Minimum direct gap, ionisation energy and electron affinity for films with (001) faces

I ran LAK calculations in VASP 6.6.1 for 9 films with (001) faces, and the table gives the resulting minimum direct gap, ionisation energy and electron affinity. The geometries used here come from an earlier relaxation with PBEsol.

```
crystal         crystal structure    film  minimum direct gap (eV)  ionisation energy (eV)  electron affinity (eV)
GeO2(001)                P4_12_12   9.0 Å                     2.51                    8.41                     5.9
Ge2SnO6(001)                 C2/c  10.6 Å                     1.89                    7.58                     5.7
SnS2(001)                   Fd-3m  10.4 Å                     1.40                    6.27                     4.9
CdS(001)                rock salt  10.8 Å                     2.52                    5.50                     4.3
ScInN2(001)              I4_1/amd   4.5 Å                     1.03                    3.89                     3.5
AlGaCu2O4(001)               Pnnm   5.8 Å                     1.39                    4.85                     3.5
ZrO2(001)                P4_2/mnm   6.5 Å                     4.60                    6.83                     2.3
ScAlN2(001)              I4_1/amd   6.3 Å                     1.86                    3.98                     2.1
Li4NF(001)                 I4_1/a   4.9 Å                     0.82                    2.64                     1.8
```

There is a general tendency for the ionisation energy to be higher in crystals whose minimum direct gap is larger, with some departures. An exception is CdS(001): its minimum direct gap (2.52 eV) is larger than that of Ge2SnO6(001) (1.89 eV), yet its ionisation energy (5.50 eV) is lower than that of Ge2SnO6(001) (7.58 eV). GeO2(001) and CdS(001) are practically equal in minimum direct gap (2.51 eV, 2.52 eV) yet differ clearly in ionisation energy (8.41 eV, 5.50 eV).